### Substitution energy and density of states near the Fermi level across point defects in crystals that contain aluminium

Below are 12 point defects in crystals that contain aluminium. For each one, the table shows the substitution energy and density of states near the Fermi level that come out of our LDA calculations in GPAW.

| crystal | crystal structure | defect | substitution energy (eV) | DOS within 0.4 eV of the Fermi level (states/eV per atom) |
|---|---|---|---|---|
| AlCu6Ir | R-3m | Cd-doped, cell of 32 atoms | 0.99 | 0.48 |
| Al4Ni2AgRu | P4/mmm | Cu-doped, cell of 32 atoms | -0.64 | 0.43 |
| Al8Cu3Ru | C222 | Zn-doped, cell of 36 atoms | 0.53 | 0.39 |
| Al3Rh2Ir | Cmmm | Sn-doped, cell of 24 atoms | 2.28 | 0.37 |
| Al4CuPt | I422 | Cd-doped, cell of 24 atoms | 0.71 | 0.36 |
| Al6CuAg | P4/mmm | Zn-doped, cell of 32 atoms | 0.17 | 0.35 |
| Al5Cu2 | P-1 | Si-doped, cell of 35 atoms | 0.47 | 0.33 |
| TiTaAl6 | Cmmm | Sn-doped, +1.5% biaxial strain in the (001) plane, cell of 32 atoms | 0.71 | 0.29 |
| SrAlAg2Sb | I4mm | La-doped, cell of 25 atoms | -0.43 | 0.29 |
| LiAlPI | R3m | Mg-doped, cell of 28 atoms | -0.65 | 0.19 |
| NbAl3 | I4/mmm | Zr-doped, cell of 36 atoms | -0.09 | 0.19 |
| Al2In2Sb3As | R3m | Pb-doped, cell of 32 atoms | 1.06 | 0.12 |

If we scan the substitution energy column, Sn-doped Al3Rh2Ir comes out on top and Mg-doped LiAlPI ends up at the bottom. In this table, density of states near the Fermi level and substitution energy don't track each other in any clear way. If we split the table, the 3 crystals that contain silver average -0.30 eV in substitution energy, while the rest average 0.67 eV. These are neutral defects, and the energies assume atoms are exchanged with the pure elements.